The table lists the mean nearest-neighbour distance and minimum direct gap of 7 films that contain selenium, calculated with r2SCAN in VASP 6.6.1.

```
crystal            crystal structure    film  mean nearest-neighbour distance (Å)  minimum direct gap (eV)
MgSe(11-20)                 wurtzite   4.2 Å                                2.495                     3.86
Li2Se(111)              antifluorite  13.7 Å                                2.569                     3.82
Cd2HgTe2Se(11-20)               P3m1   4.5 Å                                2.683                     1.91
ZnHgSe2(11-20)                   R3m   6.2 Å                                2.465                     1.50
Pb4Te2SeS(010)                  C2/m   8.8 Å                                2.868                     1.43
Pb5Se2S3(010)                   Immm   9.2 Å                                2.925                     1.18
SnPb2Se3(100)                 I4/mmm   8.6 Å                                2.848                     1.16
```

Where the minimum direct gap is larger, the mean nearest-neighbour distance is usually smaller. Li2Se(111) has a larger minimum direct gap than ZnHgSe2(11-20) (3.82 eV against 1.50 eV). Its mean nearest-neighbour distance, at 2.569 Å, is nevertheless larger than the 2.465 Å of ZnHgSe2(11-20). A mean minimum direct gap of 1.26 eV holds for the 3 crystals that contain lead, and one of 2.77 eV for the others. The largest minimum direct gap is found for MgSe(11-20) and the smallest for SnPb2Se3(100), with 3.86 eV and 1.16 eV.